## Computed maximum atomic spin moment, density and mean nearest-neighbour distance for crystals that contain manganese

The entries in the table are the maximum atomic spin moment, density and mean nearest-neighbour distance of 7 crystals that contain manganese, computed with revPBE in SIESTA.

```
crystal,structure,max. spin moment of an atom (μB),density (g/cm³),mean nearest-neighbour distance (Å)
MnZn,CsCl type,3.3,7.03,2.642
MnNi3,Cu3Au type,3.3,8.24,2.543
Sr2MnCoO5,P4/mmm,3.2,5.24,2.077
MnCd3O4,P4/mmm,4.6,7.05,2.373
CaMg4Mn,P-6m2,4.5,2.11,3.110
Mn3AlC,Pm-3m,1.6,6.01,2.075
CaMnO3,Pnma,2.8,4.38,2.014
```

The maximum atomic spin moment and the mean nearest-neighbour distance go roughly hand in hand: a larger maximum atomic spin moment usually comes with a larger mean nearest-neighbour distance. MnCd3O4 and MnZn go against this trend. MnCd3O4 has the larger maximum atomic spin moment of the two (4.6 μB against 3.3 μB), yet its mean nearest-neighbour distance, 2.373 Å, is smaller than that of MnZn, 2.642 Å. Of the crystals listed, CaMg4Mn has the largest mean nearest-neighbour distance, 3.110 Å, and CaMnO3 the smallest, 2.014 Å.